**Values of effective hole mass and refractive index calculated for crystals of space group Pm-3m**

Below are the effective hole mass and refractive index of 10 crystals of space group Pm-3m, obtained from PBEsol calculations in VASP 6.6.1.

```
crystal   hole mass (mₑ)  long-wavelength refractive index
Ba3SrF8            3.148                              1.55
Cs4ClF3            1.779                              1.55
K4ICl3             1.232                              1.58
Rb3NaBr4           1.237                              1.63
Rb3LiI4            0.950                              1.75
Na3BrO             1.341                              1.81
Ca4Se3O            0.561                              2.37
Ba4TeSe3           0.410                              2.39
Ba3SrTe4           0.352                              2.51
Ca4Te3Se           0.313                              2.58
```

Among these crystals, the effective hole mass is largest for Ba3SrF8 (3.148 mₑ) and smallest for Ca4Te3Se (0.313 mₑ). The effective hole mass broadly decreases as the refractive index increases across the table.

Na3BrO is an exception: its refractive index is higher than that of K4ICl3 (1.81 against 1.58), yet its effective hole mass is larger (1.341 mₑ against 1.232 mₑ). The 3 crystals that contain tellurium have a mean effective hole mass of 0.358 mₑ, the others one of 1.464 mₑ.